Here we have 11 elemental crystals, and for each one the table lists the density and volume per atom, all calculated with TPSS in VASP.

```
crystal        density (g/cm³)  volume per atom (Å³)
Au (I4/mmm)              18.58                17.605
Pd (hcp)                 11.82                14.944
Pb (fcc)                 11.17                30.814
Nb (bcc)                  8.64                17.861
In (P6/mmm)               7.06                26.987
Sb (P4/mmm)               6.84                29.574
Sb (Cmmm)                 6.82                29.627
Se (P3_121)               4.70                27.888
Y (fcc)                   4.64                31.840
Al (P6_3/mmc)             2.77                16.184
Si (diamond)              2.30                20.247
```

If we look down the volume per atom column, Y has the largest volume per atom, 31.840 Å³, while Pd has the smallest volume per atom, 14.944 Å³. Knowing the density of one of these crystals wouldn't let us guess its volume per atom with any confidence. Here the relation is simple. Density equals mean atomic mass over volume per atom, and with u and Å³ the factor 1.6605 converts the result to g/cm³.